The change in volume per atom and distance to the site's neighbours of point defects in crystals that contain tungsten

The table below lists the change in volume per atom and distance to the site's neighbours of 13 point defects in crystals that contain tungsten, all calculated with PET-MAD-S 1.6+D3(BJ) in UPET 0.3.1.

| crystal | crystal structure | defect | change in volume (%) | mean distance to neighbours (Å) |
|---|---|---|---|---|
| WMo3Se5S3 | P3m1 | 16.7% N | −2.740 | 2.08 |
| WSeS | P-6m2 | Cl-doped, cell of 24 atoms | 0.631 | 2.51 |
| W3MoTe8 | Pmm2 | Br-doped, cell of 24 atoms | −0.924 | 2.57 |
| WMoTeS3 | P3m1 | P-doped, cell of 24 atoms | −0.356 | 2.44 |
| W3MoSe4S4 | Pm | Cl-doped, cell of 24 atoms | 0.142 | 2.49 |
| W4TeSe6S | P3m1 | Br-doped, cell of 48 atoms | −0.477 | 2.56 |
| WTeSe | P6_3mc | P-doped, cell of 24 atoms | −0.745 | 2.42 |
| WS2 | R3m | 25% V | −1.257 | 2.36 |
| WMo3S8 | Pmm2 | Br-doped, cell of 24 atoms | 0.828 | 2.59 |
| WMoP2Cl2 | P3m1 | Te-doped, cell of 24 atoms | 1.327 | 2.71 |
| WMoO4 | P-6m2 | Cr-doped, +2% biaxial strain in the (0001) plane, cell of 24 atoms | −0.576 | 2.05 |
| W3SeS5 | Cm | Mo-doped, cell of 27 atoms | −0.089 | 2.43 |
| WMoTe2Se2 | Imm2 | 25% P | −2.451 | 2.42 |

On the whole, crystals with a larger distance to the site's neighbours also have a larger change in volume per atom, though not every pair follows this. Not every crystal fits, though. Br-doped W3MoTe8 has a larger distance to the site's neighbours than Mo-doped W3SeS5 (2.57 Å against 2.43 Å), yet a smaller change in volume per atom (−0.924 % against −0.089 %).

The distance to the site's neighbours ranges from 2.05 Å for Cr-doped WMoO4 up to 2.71 Å for Te-doped WMoP2Cl2. P-doped WMoTeS3 and WMoTe2Se2 with 25% P have nearly the same distance to the site's neighbours (2.44 Å and 2.42 Å), but their change in volume per atom differs clearly (−0.356 % against −2.451 %).